## Calculated gap between filled and empty levels, outward shift of the neighbours and maximum shift of a host atom of point defects in crystals that contain tin

We report the gap between filled and empty levels, outward shift of the neighbours and maximum shift of a host atom of 8 point defects in crystals that contain tin. The values were obtained from r2SCAN calculations in the unnamed plane-wave code.

```
crystal,crystal structure,defect,gap between filled and empty levels (eV),mean outward shift of neighbours (Å),max. shift of a host atom (Å)
Si5GeSn2,Cm,"Sn vacancy (next to 1 Ge, 2 Si and 1 Sn), cell of 31 atoms",0.0,-0.5,1.193
SiGe2SnO8,C2/m,"O vacancy (next to 2 Ge and 1 Si), cell of 35 atoms",2.4,0.0,0.454
Sn3Pb3Te4Se2,P-1,"Se-on-Sn antisite (site 2 of 2), cell of 36 atoms",0.2,0.1,0.483
CdSnO3,R32,"O vacancy (4-fold site), cell of 29 atoms",0.2,-0.2,0.458
Ge3SnTe2Se2,Pm,"Te-on-Se antisite (3-fold site), cell of 32 atoms",0.4,0.1,0.139
SnPb3Se4,Pmn2_1,"Pb-on-Se antisite (site 3 of 3), cell of 32 atoms",0.0,0.1,0.388
GeSnO4,P2/c,"O vacancy (next to 1 Ge and 2 Sn), cell of 23 atoms",1.9,0.0,0.231
Sn3PbSe4,Pm-3m,"Pb-on-Se antisite (next to 6 Sn), cell of 32 atoms",0.0,0.1,0.070
```

Separating the 3 crystals that contain oxygen from the rest gives mean gap between filled and empty levels values of 1.5 eV and 0.1 eV, respectively. The data give no clear sign that the gap between filled and empty levels depends on the outward shift of the neighbours.